Here we summarize HSE12s calculations in the unnamed code of the Young's modulus and longitudinal speed of sound for 7 crystals that contain aluminium.

```
crystal              Young's modulus (GPa)  longitudinal speed of sound (km/s)
Al4Co2AgRu (I4/mmm)                 279.12                               6.817
Al3NiAg2 (P4/mmm)                   106.68                               4.870
Al4Co2RhRu (I4/mmm)                 363.27                               7.467
AlGaAu2O4 (R-3m)                    195.38                               5.379
Al2NiCu (Heusler)                   180.72                               6.364
Al2NiAg (Heusler)                   118.63                               5.414
AlGaCu2O4 (R-3m)                    193.72                               6.980
```

Of all the crystals listed, Al4Co2RhRu has the highest longitudinal speed of sound (7.467 km/s) and Al3NiAg2 the lowest (4.870 km/s). There is a tendency for the longitudinal speed of sound and the Young's modulus to rise together, so a higher longitudinal speed of sound usually comes with a higher Young's modulus. The trend does not hold for Al2NiCu and AlGaAu2O4. With 6.364 km/s against 5.379 km/s, Al2NiCu has the higher longitudinal speed of sound, and still its Young's modulus, at 180.72 GPa, is lower than that of AlGaAu2O4, at 195.38 GPa. If we split the table, the 3 crystals that contain nickel come to a mean longitudinal speed of sound of 5.549 km/s, compared with 6.661 km/s for the remaining ones.